Crystals that contain germanium: calculated band gaps

Using HSEsol in VASP 6.6.1, we computed the band gaps of 11 crystals that contain germanium. The table summarizes what came out. Structural relaxation was done separately, with rev-vdW-DF2, ahead of the calculations reported here. Note for newcomers: the mean atomic mass column comes from the chemical formula, not from the calculations.

| crystal | structure | mean atomic mass (u) | band gap (eV) |
|---|---|---|---|
| MgGeO2 | Cm | 32.23 | 2.138 |
| TiGeO3 | R-3 | 33.70 | 2.059 |
| AlGe2SbS5 | P3m1 | 50.48 | 0.645 |
| GeS | R3m | 52.34 | 0.642 |
| GeSnO2 | Pmn2_1 | 55.83 | 2.011 |
| GeSe | R3m | 75.80 | 0.628 |
| GeSnI2Br2 | R3m | 100.82 | 2.373 |
| NbGe2AsTe5 | P3m1 | 105.68 | 0.000 |
| NbGe2SbTe5 | P3m1 | 110.88 | 0.000 |
| YGeSb3Te7 | P3m1 | 118.33 | 0.602 |
| Au2Ge2Te5 | P-3m1 | 130.80 | 0.000 |

Group the rows into the 3 crystals that contain oxygen and the rest. The first group has a mean band gap of 2.069 eV, the second a mean of 0.611 eV. Sorting by band gap and by mean atomic mass gives broadly opposite orders, since crystals with a larger band gap tend to have a lower mean atomic mass. A counterexample: GeSnI2Br2 (band gap 2.373 eV, mean atomic mass 100.82 u) and AlGe2SbS5 (band gap 0.645 eV, mean atomic mass 50.48 u). The band gap of GeSnI2Br2 is larger, yet its mean atomic mass is higher.